Below are effective electron mass and band gap of 6 crystals that contain sulfur. All values were calculated in FLEUR with WC. All calculations used structures relaxed earlier with PBE.

<table>
<tr><th>crystal</th><th>structure</th><th>electron mass (mₑ)</th><th>band gap (eV)</th></tr>
<tr><td>Mg3SO2</td><td>P-3m1</td><td>0.273</td><td>0.414</td></tr>
<tr><td>ZrCuAgS3</td><td>Cmcm</td><td>0.365</td><td>0.485</td></tr>
<tr><td>Na2S</td><td>P6_3/mmc</td><td>0.230</td><td>1.637</td></tr>
<tr><td>B2TeS2</td><td>I4_1md</td><td>0.931</td><td>1.741</td></tr>
<tr><td>CaS</td><td>rock salt</td><td>0.417</td><td>2.262</td></tr>
<tr><td>SrMgS2</td><td>R-3m</td><td>0.438</td><td>2.523</td></tr>
</table>

Band gap and effective electron mass tend to rise together. Na2S is an exception: its band gap is larger than that of Mg3SO2 (1.637 eV against 0.414 eV), yet its effective electron mass is smaller (0.230 mₑ against 0.273 mₑ). SrMgS2 has the largest band gap (2.523 eV), Mg3SO2 the smallest band gap (0.414 eV).